We calculated the band gaps of 9 crystals of space group R3 with RPBE, using GPAW, and collect the results here. Structure relaxation had been done separately, with PBEsol. The mean atomic mass is not a result of the calculations. It follows directly from the formula.

| crystal | mean atomic mass (u) | band gap (eV) |
|---|---|---|
| AlGa2InSe6 | 76 | 0.0 |
| Al3Pd3PtGe | 83 | 0.0 |
| Ti3Si3N8 | 24 | 1.7 |
| Nb2SnO6 | 45 | 2.2 |
| Zr3Si3N8 | 34 | 2.5 |
| Hf3Si3N8 | 52 | 2.9 |
| Mg2TiGeO6 | 27 | 3.4 |
| AlGa3O6 | 33 | 3.5 |
| Li7TaO6 | 23 | 4.6 |

Along Ti3Si3N8 1.7 eV, Zr3Si3N8 2.5 eV, Hf3Si3N8 2.9 eV, where one element moves down its group and the rest stays the same, the band gap goes up at every step. As a rule, the mean atomic mass is lower where the band gap is larger, with some exceptions.

One exception is Hf3Si3N8, with a band gap of 2.9 eV and a mean atomic mass of 52 u, compared with Ti3Si3N8, with a band gap of 1.7 eV and a mean atomic mass of 24 u. Its band gap is larger, but its mean atomic mass is higher. The 4 crystals that contain oxygen have a mean band gap of 3.4 eV, and the others one of 1.4 eV. With RPBE, calculated band gaps tend to come out smaller than measured values. Whether all of these crystals can actually be made is not something these calculations tell us. Some exist only on paper.